The table below lists the maximum gap near the Fermi level, substitution energy, distance to the site's neighbours and change in volume per atom of 11 tellurium-doped crystals, calculated with r2SCAN in the unnamed code.

```json
[
  {"crystal": "SiC", "crystal structure": "P3m1", "defect": "Te-doped, cell of 40 atoms", "max. gap near the Fermi level (eV)": 1.641, "substitution energy (eV)": 7.663, "mean distance to neighbours (Å)": 2.1320, "change in volume (%)": 2.851},
  {"crystal": "Ge3N4", "crystal structure": "P6_3/m", "defect": "Te-doped, cell of 28 atoms", "max. gap near the Fermi level (eV)": 1.339, "substitution energy (eV)": 5.169, "mean distance to neighbours (Å)": 2.0942, "change in volume (%)": 1.478},
  {"crystal": "GaCuSe2", "crystal structure": "I-42d", "defect": "Te-doped, cell of 32 atoms", "max. gap near the Fermi level (eV)": 0.282, "substitution energy (eV)": 3.338, "mean distance to neighbours (Å)": 2.8381, "change in volume (%)": 2.382},
  {"crystal": "Al5In2As4P3", "crystal structure": "R3m", "defect": "Te-doped, cell of 42 atoms", "max. gap near the Fermi level (eV)": 1.359, "substitution energy (eV)": 1.566, "mean distance to neighbours (Å)": 2.7284, "change in volume (%)": 1.640},
  {"crystal": "ZnS", "crystal structure": "P6_3mc", "defect": "Te-doped, cell of 32 atoms", "max. gap near the Fermi level (eV)": 2.203, "substitution energy (eV)": 1.446, "mean distance to neighbours (Å)": 2.5426, "change in volume (%)": 2.624},
  {"crystal": "Zn2SeS", "crystal structure": "P-4m2", "defect": "Te-doped, cell of 32 atoms", "max. gap near the Fermi level (eV)": 2.036, "substitution energy (eV)": 1.061, "mean distance to neighbours (Å)": 2.5915, "change in volume (%)": 2.440},
  {"crystal": "Cu3AsS4", "crystal structure": "Pmn2_1", "defect": "Te-doped, cell of 32 atoms", "max. gap near the Fermi level (eV)": 0.971, "substitution energy (eV)": 1.026, "mean distance to neighbours (Å)": 2.5240, "change in volume (%)": 2.622},
  {"crystal": "Cd3SeS2", "crystal structure": "Imm2", "defect": "Te-doped, cell of 30 atoms", "max. gap near the Fermi level (eV)": 1.262, "substitution energy (eV)": 0.683, "mean distance to neighbours (Å)": 2.7904, "change in volume (%)": 2.220},
  {"crystal": "Ga2Se2S", "crystal structure": "Imm2", "defect": "Te-doped, cell of 45 atoms", "max. gap near the Fermi level (eV)": 1.799, "substitution energy (eV)": 0.660, "mean distance to neighbours (Å)": 2.6127, "change in volume (%)": 1.196},
  {"crystal": "YAlAsP", "crystal structure": "Pmm2", "defect": "Te-doped, cell of 32 atoms", "max. gap near the Fermi level (eV)": 0.921, "substitution energy (eV)": 0.353, "mean distance to neighbours (Å)": 2.8834, "change in volume (%)": 1.748},
  {"crystal": "ZnSb", "crystal structure": "Pbca", "defect": "Te-doped, cell of 32 atoms", "max. gap near the Fermi level (eV)": 0.283, "substitution energy (eV)": 0.343, "mean distance to neighbours (Å)": 2.8569, "change in volume (%)": 0.504}
]
```

Of the crystals in the table, Te-doped YAlAsP had the largest distance to the site's neighbours (2.8834 Å) and Te-doped Ge3N4 the smallest distance to the site's neighbours (2.0942 Å). In most cases, the crystals with the higher substitution energy showed the smaller distance to the site's neighbours. Te-doped GaCuSe2 and Te-doped Cu3AsS4 went against the tendency. The substitution energy was higher for Te-doped GaCuSe2 (3.338 eV) than for Te-doped Cu3AsS4 (1.026 eV), while the distance to the site's neighbours of Te-doped GaCuSe2 (2.8381 Å) was larger than that of Te-doped Cu3AsS4 (2.5240 Å). Likewise, Te-doped Al5In2As4P3 had a higher substitution energy than Te-doped Zn2SeS, 1.566 eV as opposed to 1.061 eV, while the distance to the site's neighbours of Te-doped Al5In2As4P3 was larger than that of Te-doped Zn2SeS, 2.7284 Å as opposed to 2.5915 Å.